For this exercise, 8 crystals of space group I4/mmm were calculated with LDA (VWN) in FLEUR MaX-R8.1, and the table gives their band gaps. These calculations start from structures that had already been relaxed with r2SCAN+D3(BJ). No calculation is needed for the mean atomic mass, which is determined by the formula alone.

| crystal | band gap (eV) | mean atomic mass (u) |
|---|---|---|
| Sn2CS2 | 0.000 | 62.7 |
| Br | 0.000 | 79.9 |
| Hf2CS2 | 0.000 | 86.6 |
| AuF | 0.000 | 108.0 |
| HgF | 1.229 | 109.8 |
| HgCl | 2.198 | 118.0 |
| HgBr | 1.713 | 140.2 |
| HgI | 1.318 | 163.7 |

- Crystals with a larger band gap mostly have a higher mean atomic mass as well.
- Not every pair follows this. Although HgCl has a larger band gap than HgI (2.198 eV against 1.318 eV), its mean atomic mass is lower (118.0 u against 163.7 u).
- Of the crystals in the table, 4 contain mercury. Their mean band gap is 1.615 eV, compared with 0.000 eV for all the others.